I calculated the outward shift of the neighbours and maximum shift of a host atom of 7 point defects in crystals that contain tin with MACE-MPA-0, using MACE 0.3.16, and collect the results in the table below.

<table>
<tr><th>crystal</th><th>crystal structure</th><th>defect</th><th>mean outward shift of neighbours (Å)</th><th>max. shift of a host atom (Å)</th></tr>
<tr><td>SnC</td><td>wurtzite</td><td>Sn-on-C antisite, cell of 36 atoms</td><td>0.41</td><td>0.413</td></tr>
<tr><td>Na2CoSnO4</td><td>C2/m</td><td>Sn vacancy, cell of 31 atoms</td><td>0.27</td><td>0.365</td></tr>
<tr><td>Zr3Sn</td><td>Pm-3n</td><td>Zr vacancy, cell of 31 atoms</td><td>0.00</td><td>0.268</td></tr>
<tr><td>Ge2SnN4</td><td>Pm</td><td>Ge-on-Sn antisite (site 2 of 2), cell of 28 atoms</td><td>-0.16</td><td>0.211</td></tr>
<tr><td>Ge3Sn3N8</td><td>R3</td><td>Ge-on-Sn antisite, cell of 28 atoms</td><td>-0.18</td><td>0.201</td></tr>
<tr><td>Si8GeSn3</td><td>Cm</td><td>Ge-on-Sn antisite (site 2 of 3), cell of 36 atoms</td><td>-0.14</td><td>0.154</td></tr>
<tr><td>Cu2ZnSnSe4</td><td>I-42m</td><td>Cu vacancy, cell of 31 atoms</td><td>-0.09</td><td>0.095</td></tr>
</table>

Crystals with a larger maximum shift of a host atom tend to have a larger outward shift of the neighbours as well, although the trend is not strict. I find a departure from this tendency in the Ge-on-Sn antisite in Ge2SnN4 and the Cu vacancy in Cu2ZnSnSe4. The maximum shift of a host atom is 0.211 Å for the Ge-on-Sn antisite in Ge2SnN4 and 0.095 Å for the Cu vacancy in Cu2ZnSnSe4, so it is larger for the Ge-on-Sn antisite in Ge2SnN4, yet the outward shift of the neighbours of the Ge-on-Sn antisite in Ge2SnN4, -0.16 Å, is smaller than the -0.09 Å of the Cu vacancy in Cu2ZnSnSe4. The mean maximum shift of a host atom is 0.189 Å among the 3 crystals that contain germanium and 0.285 Å among those that do not. In this set, the maximum shift of a host atom is largest for the Sn-on-C antisite in SnC and smallest for the Cu vacancy in Cu2ZnSnSe4, at 0.413 Å and 0.095 Å respectively.